I ran PBE calculations in FLEUR MaX-R8.1 for 9 crystals that contain manganese, and the table collects the resulting maximum atomic spin moment and degree of spin polarisation near the Fermi level. I include the mean atomic mass for reference. It depends only on the formula. These calculations do not show which of the crystals can be made in practice. Some of them exist only on paper.

```
crystal     structure  mean atomic mass (u)  max. spin moment of an atom (μB)  degree of spin polarisation (%)
MnFeCoNi         Pmmm                  57.1                             3.234                            61.37
La2TiMnO6      P4/mmm                  47.7                             2.820                            37.92
MnFe3Pt4       I4/mmm                 125.3                             3.402                            36.73
Mn2InNi4Sb       R-3m                  72.7                             3.596                            27.62
MnNi2Ge       Heusler                  61.2                             3.365                            23.74
MnZn3        P6_3/mmc                  62.8                             3.251                            23.46
SrMnPb2        I4/mmm                 139.2                             3.801                            15.13
Mn2PbSb         P-6m2                 109.7                             3.362                            10.06
Mn2Co3Pt3       P-4m2                 109.0                             3.308                             6.20
```

- The largest maximum atomic spin moment in the table belongs to SrMnPb2, at 3.801 μB, and the smallest to La2TiMnO6, at 2.820 μB.
- Crystals with a larger maximum atomic spin moment mostly turn out to have a higher mean atomic mass as well.
- Mn2InNi4Sb and Mn2PbSb break the pattern. With 3.596 μB, Mn2InNi4Sb has the larger maximum atomic spin moment (against 3.362 μB for Mn2PbSb), while its mean atomic mass of 72.7 u is lower than the 109.7 u of Mn2PbSb.
- The maximum atomic spin moment barely separates MnFe3Pt4 (3.402 μB) from MnNi2Ge (3.365 μB). The mean atomic mass does, at 125.3 u against 61.2 u.